**Computed formation energy, density and mean nearest-neighbour distance for a set of crystals of two elements**

For 14 crystals of two elements, we report the formation energy, density and mean nearest-neighbour distance as obtained from calculations with PET-OMat-S, run in UPET. No calculation is needed for the mean atomic mass, which is obtained from the composition given by the formula.

\begin{tabular}{lrrrr}
\hline
crystal & mean atomic mass (u) & formation energy (eV/atom) & density (g/cm³) & mean nearest-neighbour distance (Å) \\
\hline
YAs (CsCl type) & 81.9 & -1.0628 & 5.9 & 3.10 \\
InAg (WC type) & 111.3 & 0.0003 & 8.6 & 2.98 \\
LuAu2 (I4/mmm) & 189.6 & -0.9106 & 15.7 & 2.96 \\
TaAl (WC type) & 104.0 & -0.1731 & 10.0 & 2.87 \\
CuAg3 (I4/mmm) & 96.8 & 0.0744 & 9.8 & 2.85 \\
PtRh (R-3m) & 149.0 & -0.0076 & 16.7 & 2.75 \\
Ag2Ru (antifluorite) & 105.6 & 1.0577 & 8.7 & 2.70 \\
V2Al5 (P4/mbm) & 33.8 & -0.2152 & 3.6 & 2.68 \\
Ti2Cu3 (P4/nmm) & 57.3 & -0.1265 & 6.9 & 2.59 \\
MoAs (Pnma) & 85.4 & -0.2375 & 8.6 & 2.55 \\
V3Sb (Pm-3n) & 68.6 & -0.2019 & 7.6 & 2.54 \\
Co3Ni (C2/m) & 58.9 & 0.0087 & 9.0 & 2.47 \\
NbN (rock salt) & 53.5 & -0.9014 & 8.0 & 2.23 \\
NiS2 (Pnma) & 40.9 & -0.2200 & 4.4 & 2.18 \\
\hline
\end{tabular}

The mean nearest-neighbour distances and mean atomic masses in the table broadly rise together, so that a crystal with a larger mean nearest-neighbour distance usually also has a higher mean atomic mass. One departure from this trend is YAs: its mean nearest-neighbour distance of 3.10 Å is larger than that of PtRh (2.75 Å), yet its mean atomic mass, 81.9 u, is lower than the 149.0 u of PtRh. A further exception is V2Al5, which has a larger mean nearest-neighbour distance than Co3Ni (2.68 Å against 2.47 Å), yet its mean atomic mass, at 33.8 u, is lower than that of Co3Ni, which is 58.9 u. A close match in mean nearest-neighbour distance does not imply a close match in mean atomic mass, as the comparison of Ag2Ru and V2Al5 shows: their mean nearest-neighbour distances are 2.70 Å and 2.68 Å, their mean atomic masses 105.6 u and 33.8 u. The mean nearest-neighbour distance is largest for YAs, with 3.10 Å, and smallest for NiS2, with 2.18 Å.